A table of minimum direct gaps for crystals of four elements

We calculated the minimum direct gaps for 8 crystals of four elements and collected the results in the table below. The method was PBE+rVV10L, and the program was VASP. Before these calculations, the crystal structures had been relaxed with rVV10. The mean atomic mass in the table was not a result of the calculations. It followed directly from the chemical formula.

<table>
<tr><th>crystal</th><th>structure</th><th>minimum direct gap (eV)</th><th>mean atomic mass (u)</th></tr>
<tr><td>AlGaB2As4</td><td>Pmm2</td><td>1.181</td><td>52.25</td></tr>
<tr><td>ScGe2SbTe5</td><td>P3m1</td><td>0.469</td><td>105.55</td></tr>
<tr><td>AlGaB2P4</td><td>Pmm2</td><td>1.416</td><td>30.28</td></tr>
<tr><td>GaAsP2Se6</td><td>R3</td><td>0.852</td><td>68.04</td></tr>
<tr><td>GeSb2Te2Se2</td><td>R3m</td><td>0.503</td><td>104.18</td></tr>
<tr><td>Ge2BiSbTe5</td><td>P3m1</td><td>0.450</td><td>123.78</td></tr>
<tr><td>WMo3Se6S2</td><td>P3m1</td><td>0.686</td><td>84.14</td></tr>
<tr><td>AlGaB2N4</td><td>Pmm2</td><td>2.429</td><td>21.79</td></tr>
</table>

The largest minimum direct gap in the table belonged to AlGaB2N4, with 2.429 eV, and the smallest to Ge2BiSbTe5, with 0.450 eV. Here the mean atomic mass and the minimum direct gap gave opposite rankings. The crystal first in one order was last in the other, and so on down the list.